Crystals that contain titanium: formation energy and mean nearest-neighbour distance

Calculations with SevenNet-l3i5 in SevenNet were performed for 10 crystals that contain titanium, and the resulting formation energy and mean nearest-neighbour distance are collected in the table below. The values of the mean atomic mass follow directly from the chemical formula and are not calculated results.

```
crystal     structure  formation energy (eV/atom)  mean nearest-neighbour distance (Å)  mean atomic mass (u)
Hf2TiCN2         Imm2                       -1.53                                 2.22                 74.15
ZrHfTi2VN5       Imm2                       -1.57                                 2.15                 48.64
TiRuO3            R3c                       -1.89                                 1.98                 39.39
BaTiSnPbO6       Ama2                       -2.22                                 2.06                 60.71
Ti2CdGeO6          R3                       -2.23                                 1.96                 37.68
Li4ZrTiO6          C2                       -2.66                                 2.03                 21.90
BaSrTi2O6        Amm2                       -3.11                                 2.08                 41.67
Sc2TiSiO7          Cm                       -3.22                                 1.79                 25.26
BaSrHfTiO6   P4_2/mmc                       -3.23                                 2.18                 54.73
Ba2HfTiO6        Amm2                       -3.24                                 2.15                 59.70
```

As a rule, the crystals with the larger mean nearest-neighbour distance are also those with the higher mean atomic mass. An exception is found in ZrHfTi2VN5 and BaTiSnPbO6: ZrHfTi2VN5 has the larger mean nearest-neighbour distance of the two (2.15 Å against 2.06 Å), yet its mean atomic mass is lower than that of BaTiSnPbO6 (48.64 u against 60.71 u). The tendency is also not followed by Li4ZrTiO6 and Ti2CdGeO6. For Li4ZrTiO6, the mean nearest-neighbour distance (2.03 Å) is larger than for Ti2CdGeO6 (1.96 Å), but the mean atomic mass (21.90 u) is lower than for Ti2CdGeO6 (37.68 u). Of the crystals listed, Hf2TiCN2 has the largest mean nearest-neighbour distance, at 2.22 Å, and Sc2TiSiO7 the smallest, at 1.79 Å.